# Maximum atomic spin moments for crystals that contain palladium

I ran HSE06 calculations in the unnamed plane-wave code for 8 crystals that contain palladium, and the table gives the resulting maximum atomic spin moments. Before these calculations, the structures were relaxed with a different method, PBEsol. Unlike the other columns, the mean atomic mass is taken from the formula rather than from any calculation.

| crystal | structure | mean atomic mass (u) | max. spin moment of an atom (μB) |
|---|---|---|---|
| Co3Ni4Pd | P2/m | 64.7 | 2.18 |
| CoNiPd4 | P4/nmm | 90.6 | 2.43 |
| Cr2Pd3Pt3 | Fmmm | 126.1 | 3.48 |
| Fe2Ni5Pd | I4/mmm | 63.9 | 3.57 |
| CrPd3 | Cu3Au type | 92.8 | 3.63 |
| FeNiPd2 | P4/mmm | 81.8 | 3.70 |
| Fe2NiPd5 | I4/mmm | 87.8 | 3.77 |
| FePd3 | Cu3Au type | 93.8 | 3.82 |

Of the crystals listed, FePd3 has the largest maximum atomic spin moment, at 3.82 μB, while Co3Ni4Pd has the smallest, at 2.18 μB. The maximum atomic spin moment does not follow the mean atomic mass in any recognisable pattern here. For Co3Ni4Pd the mean atomic mass is 64.7 u, and for Fe2Ni5Pd it is 63.9 u, so the two are close. Their maximum atomic spin moments, however, are 2.18 μB and 3.57 μB. A mean maximum atomic spin moment of 3.71 μB is found for the 4 crystals that contain iron, compared with 2.93 μB for the remainder.